# How films with (001) faces compare: work function and density of states near the Fermi level

Below are calculated work function and density of states near the Fermi level for 8 films with (001) faces. The calculations used AM05 and ran in SIESTA 5.4.2. A separate method, PBEsol, was used earlier to relax the crystal structures.

```
crystal	crystal structure	film	work function (eV)	DOS within 0.2 eV of the Fermi level (states/eV per atom)
Fe(001)	bcc	5.6 Å	3.648	1.470
MnAs(001)	Pnma	11.9 Å	4.633	0.731
Al4Ni3(001)	C2/m	9.0 Å	4.200	0.555
WSi2(001)	I4/mmm	11.7 Å	4.394	0.487
CoNiSi2(001)	P2_1	13.3 Å	4.646	0.478
TiN(001)	rock salt	10.5 Å	2.766	0.404
PdSb2(001)	Pa-3	12.9 Å	4.390	0.312
Al2CuPt(001)	P2_1	14.5 Å	4.375	0.288
```

Fe(001) has the highest density of states near the Fermi level in the table, at 1.470 states/eV per atom. Al2CuPt(001) has the lowest, at 0.288 states/eV per atom. Does the work function follow the density of states near the Fermi level here? Not in any clear way.